This table holds calculated values of volume per atom and density of states near the Fermi level for 9 crystals that contain lanthanum. The calculations used LDA and were run in Quantum ESPRESSO.

| crystal | structure | volume per atom (Å³) | DOS within 0.2 eV of the Fermi level (states/eV per atom) |
|---|---|---|---|
| LaPb3 | Cu3Au type | 28.137 | 0.7 |
| LaHg2 | P6/mmm | 24.290 | 0.7 |
| La2ScFeSe6 | P4/mmm | 22.767 | 0.7 |
| LaAl3Au | I4mm | 19.943 | 0.2 |
| LaPd2As2 | I4/mmm | 18.672 | 0.3 |
| LaZn5 | P6/mmm | 16.653 | 0.4 |
| LaFeAsO | P4/nmm | 16.318 | 0.5 |
| LaNi2Si2 | I4/mmm | 15.521 | 0.8 |
| LaCo2Si2 | I4/mmm | 15.237 | 0.7 |

The volume per atom and the density of states near the Fermi level show no clear relation in this table. No crystal in the table exceeds the volume per atom of LaPb3, and none falls below that of LaCo2Si2.